## Crystals of two elements: product of resistivity and mean free path and Drude plasma energy

The table below lists product of resistivity and mean free path and Drude plasma energy for 11 crystals of two elements, calculated with PBEsol in Quantum ESPRESSO. The mean atomic mass column comes from the formulas, not from the calculations.

<table>
<tr><th>crystal</th><th>structure</th><th>mean atomic mass (u)</th><th>resistivity × mean free path (×10⁻¹⁶ Ω m²)</th><th>Drude plasma energy (eV)</th></tr>
<tr><td>Al3Os2</td><td>I4/mmm</td><td>92.28</td><td>15.0</td><td>4.42</td></tr>
<tr><td>CaPb</td><td>P4/mmm</td><td>123.64</td><td>14.1</td><td>6.26</td></tr>
<tr><td>ZrCl2</td><td>fluorite</td><td>54.04</td><td>11.6</td><td>2.69</td></tr>
<tr><td>Pt2Ge</td><td>I4/mmm</td><td>154.26</td><td>11.1</td><td>7.02</td></tr>
<tr><td>CaLi3</td><td>Cu3Au type</td><td>15.22</td><td>10.3</td><td>5.57</td></tr>
<tr><td>FeN</td><td>zinc blende</td><td>34.93</td><td>7.0</td><td>5.53</td></tr>
<tr><td>TaW</td><td>Cmmm</td><td>182.39</td><td>6.3</td><td>7.94</td></tr>
<tr><td>TaB2</td><td>I4_1/amd</td><td>67.52</td><td>6.1</td><td>8.80</td></tr>
<tr><td>PdRu</td><td>C2/m</td><td>103.75</td><td>6.1</td><td>5.60</td></tr>
<tr><td>SiGe2</td><td>fluorite</td><td>57.78</td><td>5.9</td><td>10.34</td></tr>
<tr><td>VW</td><td>CsCl type</td><td>117.39</td><td>5.9</td><td>7.88</td></tr>
</table>

Crystals with a higher Drude plasma energy tend to have a smaller product of resistivity and mean free path, though not in every case. CaPb and FeN go against this tendency. CaPb has the higher Drude plasma energy (6.26 eV against 5.53 eV), yet its product of resistivity and mean free path is larger (14.1 ×10⁻¹⁶ Ω m² against 7.0 ×10⁻¹⁶ Ω m²). CaLi3 and PdRu are almost equal in Drude plasma energy, at 5.57 eV and 5.60 eV, but clearly apart in product of resistivity and mean free path, at 10.3 ×10⁻¹⁶ Ω m² and 6.1 ×10⁻¹⁶ Ω m².